# Results for crystals that contain arsenic: density and mean nearest-neighbour distance

Using the chgnet package at the CHGNet 0.3.0 level, the density and mean nearest-neighbour distance were computed for 12 crystals that contain arsenic, and the table below reports them. Unlike the other columns, the mean atomic mass comes from the formula of each crystal rather than from the calculations.

<table>
<tr><th>crystal</th><th>mean atomic mass (u)</th><th>density (g/cm³)</th><th>mean nearest-neighbour distance (Å)</th></tr>
<tr><td>GaInAs2 (R-3m)</td><td>83.60</td><td>6.3</td><td>2.771</td></tr>
<tr><td>Al3InAs4 (P-43m)</td><td>61.93</td><td>4.1</td><td>2.507</td></tr>
<tr><td>NbAs (WC type)</td><td>83.91</td><td>7.8</td><td>2.639</td></tr>
<tr><td>Al2GaIn2As5 (R3m)</td><td>72.79</td><td>4.7</td><td>2.519</td></tr>
<tr><td>AlGa2SbAs2 (Imm2)</td><td>73.01</td><td>4.7</td><td>2.516</td></tr>
<tr><td>Al2In3Sb3As2 (Imm2)</td><td>91.35</td><td>4.9</td><td>2.669</td></tr>
<tr><td>Cu2As2O7 (C2/m)</td><td>35.36</td><td>4.4</td><td>1.752</td></tr>
<tr><td>VAsO4 (Cmcm)</td><td>31.64</td><td>4.3</td><td>1.763</td></tr>
<tr><td>AlGa3Sb3As (Amm2)</td><td>84.54</td><td>5.0</td><td>2.591</td></tr>
<tr><td>GaInAs2 (P-4m2)</td><td>83.60</td><td>5.2</td><td>2.552</td></tr>
<tr><td>Ga2SbAs (R3m)</td><td>84.03</td><td>5.2</td><td>2.547</td></tr>
<tr><td>Al12SbAs9P2 (Pm)</td><td>49.24</td><td>3.5</td><td>2.445</td></tr>
</table>

Of the crystals in the table, NbAs has the highest density, at 7.8 g/cm³, and Al12SbAs9P2 the lowest density, at 3.5 g/cm³. As a broad tendency, the crystals with a higher density are also the ones with a larger mean nearest-neighbour distance, though not in every case. A counterexample appears with GaInAs2 (P-4m2) and Al2In3Sb3As2: with 5.2 g/cm³ against 4.9 g/cm³, GaInAs2 (P-4m2) has the higher density, and still its mean nearest-neighbour distance is smaller, at 2.552 Å compared with 2.669 Å. A mean density of 4.5 g/cm³ is found for the 6 crystals that contain aluminium, and one of 5.5 g/cm³ for the remaining crystals.